## Calculated minimum optical phonon frequency, elastic constant C12 and transverse speed of sound of crystals of two elements

The table below lists the minimum optical phonon frequency, elastic constant C12 and transverse speed of sound of 9 crystals of two elements, all calculated with r2SCAN in the unnamed code.

| crystal | structure | min. optical phonon at Γ (cm⁻¹) | C12 (GPa) | transverse speed of sound (km/s) |
|---|---|---|---|---|
| NiMo3 | Cu3Au type | 185.7 | 234 | 2.77 |
| MoC | WC type | 514.6 | 220 | 5.43 |
| Pd3Mo | I4/mmm | 138.3 | 207 | 2.86 |
| Cu3Pt | Cu3Au type | 138.4 | 168 | 2.20 |
| TiW2 | I4/mmm | 145.5 | 166 | 1.82 |
| Ta8Cr | I4/mmm | 75.6 | 155 | 2.01 |
| AuSn | NiAs type | 48.9 | 79 | 1.42 |
| SiO2 | P3_121 | 129.4 | 9 | 4.07 |
| Ba3P | P6_3/mcm | 42.9 | 5 | 1.22 |

The elastic constant C12 is highest for NiMo3, at 234 GPa, and lowest for Ba3P, at 5 GPa. There is a general tendency for the minimum optical phonon frequency to be higher in crystals whose elastic constant C12 is higher. This is not without exceptions. Pd3Mo, whose elastic constant C12 of 207 GPa is higher than that of TiW2 (166 GPa), has a minimum optical phonon frequency of 138.3 cm⁻¹, which is lower than the 145.5 cm⁻¹ of TiW2. A mean elastic constant C12 of 220 GPa is found for the 3 crystals that contain molybdenum, against 97 GPa for all other entries.